The table holds calculated elastic constant C12, minimum optical phonon frequency and Debye temperature of 13 crystals of space group Im-3m. Method: MACE-MPA-0. Program: MACE. The mean atomic mass follows directly from the formula. It was not calculated.

| crystal | C12 (GPa) | min. optical phonon at Γ (cm⁻¹) | elastic Debye temperature (K) | mean atomic mass (u) |
|---|---|---|---|---|
| Al5Co3 | 137.0 | -114.64 | 522.5 | 39 |
| Ti4Al6Co7 | 132.2 | 48.62 | 445.7 | 45 |
| Ti3AlCo4 | 138.7 | 124.94 | 433.3 | 51 |
| Mn3Fe5 | 84.0 | 87.76 | 464.3 | 56 |
| V7Rh | 151.3 | 137.52 | 407.9 | 57 |
| Mn3FeNi12 | 151.5 | 136.14 | 506.9 | 58 |
| V7Pt | 167.1 | 105.53 | 379.3 | 69 |
| Fe7W | 172.3 | 129.36 | 430.8 | 72 |
| Ta4Co7Ge6 | 140.7 | -31.44 | 415.5 | 92 |
| NbMo7 | 187.3 | 151.81 | 436.5 | 96 |
| Cs4GePb3Br12 | 9.0 | -63.18 | 137.4 | 109 |
| AgTe3 | 20.1 | 55.01 | 180.3 | 123 |
| TaW7 | 245.9 | 134.47 | 363.9 | 183 |

The Debye temperature is highest for Al5Co3 (522.5 K) and lowest for Cs4GePb3Br12 (137.4 K). Where the Debye temperature is higher, the mean atomic mass is mostly lower. Compare NbMo7 and V7Rh. For NbMo7, the Debye temperature is 436.5 K, for V7Rh it is 407.9 K. So the Debye temperature of NbMo7 is higher. But the mean atomic mass of NbMo7, 96 u, is higher than that of V7Rh, 57 u.

Negative entries in the phonon table are imaginary frequencies. They mean the structure cannot remain stable in the form used here.